## Calculated band gaps of crystals that contain scandium

Listed below are the band gaps of 9 crystals that contain scandium, as calculated with revPBE in GPAW. Before these calculations, the crystal structures had been relaxed with PBEsol. The mean atomic mass is not a result of the calculations. It follows directly from the chemical formula.

| crystal | structure | mean atomic mass (u) | band gap (eV) |
|---|---|---|---|
| ScTa2AlO8 | P2 | 46.82 | 3.635 |
| YScAl2N4 | P4/mmm | 30.48 | 0.524 |
| LaScHf2O7 | C2 | 59.35 | 4.432 |
| YScInN3 | P3m1 | 48.45 | 1.230 |
| Sc2Fe17C3 | R-3m | 48.88 | 0.000 |
| Sc2AlBiO6 | P-6m2 | 42.19 | 2.007 |
| ScIn3B3 | R3m | 60.26 | 0.000 |
| Sc2AgGeN4 | P-6m2 | 40.80 | 0.000 |
| Sc3AlIn2N6 | P3m1 | 39.63 | 0.732 |

For LaScHf2O7 the mean atomic mass is 59.35 u, for ScIn3B3 it is 60.26 u, almost the same. The band gap differs clearly, with 4.432 eV for LaScHf2O7 and 0.000 eV for ScIn3B3. No clear connection between mean atomic mass and band gap can be seen in these data. A mean band gap of 3.358 eV is found for the 3 crystals that contain oxygen, and one of 0.414 eV for all others.